Density of states near the Fermi level and work function of films that contain silicon

Calculations with r2SCAN+rVV10, run in the unnamed code, provide the density of states near the Fermi level and work function of the 9 films that contain silicon in the table below. A relaxation with r2SCAN precedes these calculations and supplies the structures.

\begin{tabular}{lrrrr}
\hline
crystal & crystal structure & film & DOS within 0.2 eV of the Fermi level (states/eV per atom) & work function (eV) \\
\hline
HfCoNiSi2(010) & C2/m & 7.4 Å & 0.84 & 4.759 \\
NiPt3Si4(010) & P2\_1/m & 3.5 Å & 0.36 & 4.848 \\
Ti2NiPtSi2(100) & Pmn2\_1 & 3.7 Å & 0.72 & 4.482 \\
Sc2Pt3Si2(010) & Pbam & 13.0 Å & 0.39 & 3.734 \\
NiSi(001) & P2\_13 & 8.9 Å & 0.28 & 4.858 \\
NiPdSiGe(001) & P2\_1 & 5.6 Å & 0.40 & 4.734 \\
ZrHfCo4Si4(010) & C2/m & 3.7 Å & 0.76 & 4.766 \\
CoIrSiGe(100) & P2\_1 & 13.8 Å & 0.60 & 4.665 \\
Co2NiSi6(100) & I4/mmm & 7.5 Å & 0.51 & 5.164 \\
\hline
\end{tabular}

Knowing the density of states near the Fermi level of a crystal in this table tells us little about its work function. The mean work function is 4.355 eV among the 3 crystals that contain platinum, compared with 4.824 eV among the others. The work function ranges from 3.734 eV for Sc2Pt3Si2(010) to 5.164 eV for Co2NiSi6(100).